## Crystals that contain oxygen: calculated effective electron mass, effective hole mass and band gap

For 9 crystals that contain oxygen, we calculated the effective electron mass, effective hole mass and band gap with LAK, using VASP, and the results are collected in the table below. All structures had previously been relaxed with r2SCAN, a different method from the one used for the properties. The mean atomic mass listed here is fixed by the formula and is therefore not an outcome of the calculations.

```
crystal	mean atomic mass (u)	electron mass (mₑ)	hole mass (mₑ)	band gap (eV)
Hf3SiO8 (Immm)	58	0.896	1.736	3.49
Zr2HfO6 (P-3m1)	51	1.004	0.719	4.08
Zn2CdO3 (Cmc2_1)	49	0.158	0.469	0.86
Zn4CdO5 (I-4m2)	45	0.171	0.500	0.91
Ga2CdO4 (spinel)	45	0.241	1.535	2.54
ZrO2 (C2/m)	41	2.330	4.122	5.04
MgZn4O5 (I-4m2)	37	0.253	0.844	1.78
MgSc2SnO6 (Imm2)	33	0.441	1.334	2.32
Si3GeO8 (C2)	24	0.530	2.454	5.53
```

Among these crystals, ZrO2 has the largest effective hole mass at 4.122 mₑ, while Zn2CdO3 has the smallest at 0.469 mₑ. In general, the band gap is larger where the effective hole mass is larger, although the trend is not strict. The trend does not hold for Ga2CdO4 and Zr2HfO6. Although the effective hole mass of Ga2CdO4, 1.535 mₑ, is larger than that of Zr2HfO6, 0.719 mₑ, its band gap is smaller, at 2.54 eV against 4.08 eV. Averaged over the 3 crystals that contain zinc, the effective hole mass is 0.604 mₑ, compared with 1.983 mₑ for the remaining ones.